# Mean nearest-neighbour distance and density of crystals that contain bromine

We calculate the mean nearest-neighbour distance and density of 15 crystals that contain bromine with PET-OMat-S+D3(BJ), running UPET 0.3.1, and collect the results in this table. The calculations do not produce the mean atomic mass. We compute it from the formula.

```
crystal,structure,mean nearest-neighbour distance (Å),mean atomic mass (u),density (g/cm³)
CsPbBr3,cubic perovskite,3.209,115.96,4.6
Zr2BrN2Cl,Pmm2,2.318,54.30,4.4
LiBr,rock salt,2.688,43.42,3.7
MgHgBr2Cl2,Cm,2.612,75.93,4.8
Cs2SnI4BrCl,I4mm,3.026,111.94,4.5
BaBr2,Pnma,3.278,99.05,4.8
In2PBr,Pmn2_1,2.673,85.13,4.9
CsSnBr3,cubic perovskite,3.152,98.27,4.1
HfBrN,R-3m,2.370,90.80,8.3
Zn2PBr,P3m1,2.367,60.41,4.3
Mg2BrCl3,P3m1,2.537,39.14,2.8
RuC3Br2O3,C2/m,1.550,38.32,3.2
Rb2CaSnIBr5,Pmmm,3.107,85.61,3.6
GaSBr,Pmmn,2.459,60.56,4.4
Bi4AsTeSe3Br,Cm,2.874,135.53,7.5
```

The mean nearest-neighbour distance ranges from 1.550 Å for RuC3Br2O3 to 3.278 Å for BaBr2. The mean atomic mass and the mean nearest-neighbour distance tend to rise together: a higher mean atomic mass usually comes with a larger mean nearest-neighbour distance.

Compare HfBrN with LiBr: HfBrN has a higher mean atomic mass (90.80 u against 43.42 u), and still its mean nearest-neighbour distance is smaller (2.370 Å against 2.688 Å). The tendency likewise fails for Zn2PBr and Mg2BrCl3. With 60.41 u, the mean atomic mass of Zn2PBr is higher than the 39.14 u of Mg2BrCl3, while the mean nearest-neighbour distance of Zn2PBr is smaller, at 2.367 Å against 2.537 Å.